Maximum gap near the Fermi level, substitution energy and change in volume per atom computed for phosphorus-doped crystals

VASP 6.6.1 was used to calculate maximum gap near the Fermi level, substitution energy and change in volume per atom at the PBE+D3(BJ) level for 8 phosphorus-doped crystals, and the table reports the values obtained.

```
crystal,crystal structure,defect,max. gap near the Fermi level (eV),substitution energy (eV),change in volume (%)
Sc2BiSbTe2Se4,P1,"P-doped, cell of 30 atoms",0.247,0.7,-2.2
MoSeS,P-6m2,"P-doped, cell of 36 atoms",0.240,1.2,-1.1
Sb2S3,C2/m,"P-doped, cell of 30 atoms",0.617,1.4,-2.6
WMoTeS3,P3m1,"P-doped, cell of 24 atoms",0.346,1.5,-0.9
WSeS,P-6m2,"P-doped, cell of 24 atoms",0.599,1.6,-0.8
SbSeI,Pnma,"P-doped, cell of 24 atoms",1.085,1.7,-1.1
Sb4Se3S3,Pm,"P-doped, cell of 40 atoms",0.737,1.7,-0.7
CdH2O2,P-3m1,"P-doped, −1.6% biaxial strain in the (0001) plane, cell of 30 atoms",0.851,4.9,6.4
```

In general, where the substitution energy is higher, the maximum gap near the Fermi level is larger too. Compare P-doped MoSeS (substitution energy 1.2 eV, maximum gap near the Fermi level 0.240 eV) with P-doped Sc2BiSbTe2Se4 (substitution energy 0.7 eV, maximum gap near the Fermi level 0.247 eV). Here the crystal with the higher substitution energy has the smaller maximum gap near the Fermi level. The largest maximum gap near the Fermi level in the table belongs to P-doped SbSeI (1.085 eV), the smallest to P-doped MoSeS (0.240 eV).

Defect energies are for neutral defects and for atoms exchanged with the pure elements.